**Computed band gaps for a set of crystals that contain phosphorus**

The table lists the band gaps of 8 crystals that contain phosphorus, calculated with PW91+SOC in GPAW 26.7.0. The geometries are those obtained from an earlier relaxation with PBEsol. Unlike the other columns, the mean atomic mass is determined by the composition alone and does not come from the calculations.

| crystal | structure | mean atomic mass (u) | band gap (eV) |
|---|---|---|---|
| AlP | zinc blende | 29 | 1.585 |
| Al4AsP3 | P-43m | 34 | 1.248 |
| Al3SbP2 | I-4m2 | 44 | 0.858 |
| B3SbP2 | I-4m2 | 36 | 0.402 |
| TaP | WC type | 106 | 0.000 |
| NbP | WC type | 62 | 0.000 |
| WP | WC type | 107 | 0.000 |
| MoP | WC type | 63 | 0.000 |

A mean band gap of 1.230 eV is obtained for the 3 crystals that contain aluminium, compared with 0.080 eV for the others. Crystals with a higher mean atomic mass tend to have a smaller band gap. One deviation is found for Al3SbP2 and B3SbP2. The mean atomic mass is 44 u for Al3SbP2 and 36 u for B3SbP2, while the band gap is 0.858 eV and 0.402 eV, so the band gap of Al3SbP2 is larger despite its higher mean atomic mass.